### Calculated density and mean nearest-neighbour distance of crystals of space group P3m1

Table contents: density and mean nearest-neighbour distance of 7 crystals of space group P3m1, from optB88-vdW calculations performed with CP2K 2026.2.

```
crystal     density (g/cm³)  mean nearest-neighbour distance (Å)
Al4TeSeS2              3.12                               2.4606
AlInAsP                4.11                               2.5037
Ga4TeSeS2              4.45                               2.4761
In6SbP5                4.72                               2.6154
In4TeSeS2              4.94                               2.6876
GaIn5SbAs5             5.25                               2.6598
PtSnSeS3               6.05                               2.5466
```

PtSnSeS3 has the highest density in the table (6.05 g/cm³), and Al4TeSeS2 has the lowest density (3.12 g/cm³). Crystals with a larger mean nearest-neighbour distance tend to have a higher density. For In4TeSeS2 and PtSnSeS3 the trend does not hold: In4TeSeS2 has the larger mean nearest-neighbour distance (2.6876 Å, 2.5466 Å for PtSnSeS3), and its density of 4.94 g/cm³ is lower than the 6.05 g/cm³ of PtSnSeS3. Crystals that contain tellurium (3 in total) show a mean density of 4.17 g/cm³, compared with 5.03 g/cm³ for the others.